# Table of mean nearest-neighbour distance and surface energy for films with (11-20) faces

This table gives calculated mean nearest-neighbour distance and surface energy for 10 films with (11-20) faces. The calculations used PET-OMAD-S and were run in UPET.

| crystal | crystal structure | film | mean nearest-neighbour distance (Å) | surface energy (J/m²) |
|---|---|---|---|---|
| NaBiF4(11-20) | R-3m | 4.0 Å | 2.20 | 0.3 |
| NaLiCl2(11-20) | R-3m | 9.4 Å | 2.51 | 0.3 |
| MgZnSe2(11-20) | R3m | 6.1 Å | 2.43 | 0.4 |
| Ga5AsP2N2(11-20) | R3m | 7.2 Å | 2.09 | 0.5 |
| In2PN(11-20) | R3m | 3.8 Å | 2.17 | 0.5 |
| PtTeSe(11-20) | P3m1 | 9.8 Å | 2.50 | 1.0 |
| InGaZnO4(11-20) | R3m | 8.3 Å | 1.95 | 1.1 |
| MgZn3O4(11-20) | P3m1 | 4.9 Å | 1.90 | 1.2 |
| HfSiC2(11-20) | R3m | 9.8 Å | 1.93 | 1.4 |
| TiBeB(11-20) | P-6m2 | 6.6 Å | 1.99 | 3.4 |

Crystals with a larger mean nearest-neighbour distance generally have a lower surface energy. Compared with NaBiF4(11-20), PtTeSe(11-20) has a larger mean nearest-neighbour distance (2.50 Å versus 2.20 Å) but a higher surface energy (1.0 J/m² versus 0.3 J/m²), contrary to the general pattern.